In the table, 7 crystals that contain barium appear with their formation energy, elastic constant C33, elastic constant C13 and elastic constant C11. Each value was calculated with LDA in VASP 6.6.1.

```
crystal              formation energy (eV/atom)  C33 (GPa)  C13 (GPa)  C11 (GPa)
BaHf2PbO6 (P4/mmm)                        -3.34        382      94.52      375.8
Ba3ZrHf2O9 (P4/mmm)                       -3.79        371      88.77      371.3
Ba2TaAlO6 (P4/mmm)                        -3.38        266     114.64      366.6
BaCaSn2O6 (P4/mmm)                        -2.54        329      89.58      322.5
BaLiTeF (P4/nmm)                          -2.47         47      34.09       86.4
BaCa2Sb2 (P-3m1)                          -1.09         43      24.93       59.8
CsBa2PCl2 (P-6m2)                         -1.82         51      18.42       46.4
```

At one end of the range stood BaCa2Sb2, with a formation energy of -1.09 eV/atom, the highest formation energy in the table. At the other end stood Ba3ZrHf2O9, with -3.79 eV/atom. On the whole, the elastic constant C11 was lower where the formation energy was higher. For BaHf2PbO6 compared with Ba3ZrHf2O9, the tendency was reversed. The formation energy was -3.34 eV/atom against -3.79 eV/atom, while the elastic constant C11 was 375.8 GPa against 371.3 GPa, so BaHf2PbO6 had the higher formation energy and still the higher elastic constant C11. We split the table into the 4 crystals that contain oxygen and the others. The mean formation energy was -3.26 eV/atom for the first group and -1.79 eV/atom for the second.